Crystals of space group P-3m1 that contain carbon: calculated density and lattice parameter a

The values in the table below are the density and lattice parameter a of 12 crystals of space group P-3m1 that contain carbon, calculated with revTPSS using VASP 6.6.1. The mean atomic mass is listed only for reference, since it follows from the formula rather than from the calculations.

| crystal | density (g/cm³) | mean atomic mass (u) | a (Å) |
|---|---|---|---|
| Ti2VC3 | 5.244 | 30.45 | 3.0079 |
| Zr2VC3 | 6.465 | 44.90 | 3.2021 |
| Nb2VC3 | 7.160 | 45.46 | 3.1105 |
| HfTi2C3 | 7.899 | 51.71 | 3.1378 |
| Zr2NbCN2 | 7.371 | 52.56 | 3.2314 |
| TaNbC2 | 10.579 | 74.47 | 3.1181 |
| Ta2VC3 | 11.976 | 74.81 | 3.0973 |
| TaMoC2 | 11.369 | 75.23 | 2.9818 |
| ZrTa5C6 | 13.062 | 89.00 | 3.1748 |
| HfTaC2 | 12.956 | 95.87 | 3.1813 |
| HfTa2C3 | 13.970 | 96.07 | 3.1853 |
| HfTa5C6 | 14.239 | 96.28 | 3.1677 |

In this set of crystals, knowing the lattice parameter a tells you little about the mean atomic mass. Zr2NbCN2 comes out with the largest lattice parameter a in the table (3.2314 Å), and TaMoC2 with the smallest lattice parameter a (2.9818 Å). Averaged over the 3 crystals that contain zirconium, the lattice parameter a is 3.2028 Å, compared with 3.1097 Å for the rest.